**Calculated volume per atom and lattice parameter c of crystals of space group I4_1md that contain arsenic**

For 7 crystals of space group I4_1md that contain arsenic, the volume per atom and lattice parameter c were calculated with r2SCAN using VASP and are given below. The column with the mean atomic mass follows from the formula alone.

| crystal | volume per atom (Å³) | mean atomic mass (u) | c (Å) |
|---|---|---|---|
| YRhAs | 19.887 | 88.9 | 15.111 |
| LaRhAs | 22.019 | 105.6 | 14.978 |
| CaCuAs | 20.195 | 59.5 | 14.318 |
| NbAs | 17.569 | 83.9 | 11.768 |
| TaAs | 17.397 | 127.9 | 11.737 |
| MoAs | 16.217 | 85.4 | 11.594 |
| WAs | 16.253 | 129.4 | 11.542 |

The lattice parameter c and the volume per atom tend to rise together: a larger lattice parameter c usually comes with a larger volume per atom. YRhAs does not follow this tendency: its lattice parameter c is larger than that of LaRhAs (15.111 Å compared with 14.978 Å), yet its volume per atom is smaller (19.887 Å³ compared with 22.019 Å³). Of the crystals listed, YRhAs has the largest lattice parameter c (15.111 Å) and WAs the smallest (11.542 Å).